**Layer spacing and density of states near the Fermi level across sheets that contain tellurium**

Let's start with the table. It has 10 sheets that contain tellurium, and the layer spacing and density of states near the Fermi level for each come from calculations with LDA in SIESTA.

| crystal | form | layer spacing (Å) | DOS within 0.2 eV of the Fermi level (states/eV per atom) |
|---|---|---|---|
| TiGePTe2 | 3 layers | 9.9332 | 0.44 |
| PtTe | parallel, Te over Pt | 6.9739 | 0.55 |
| NbWTe4 | 4 layers | 6.6607 | 0.40 |
| NiTe | 2 layers | 6.5411 | 0.71 |
| Pt2TeS | 2 layers | 6.4002 | 0.52 |
| ZrTeSe | 3 layers | 6.3190 | 0.23 |
| GeTeSe | 4 layers | 6.2517 | 0.61 |
| TiPtTe2Se2 | 2 layers | 5.9938 | 0.27 |
| Sn2TeSeS2 | 2 layers | 5.8710 | 0.14 |
| CoTe2 | parallel, Te over a deeper Te | 5.4767 | 0.63 |

For layer spacing, the two ends are TiGePTe2 at 9.9332 Å and CoTe2 at 5.4767 Å. For layer spacing and density of states near the Fermi level, there's no clear pattern across the table.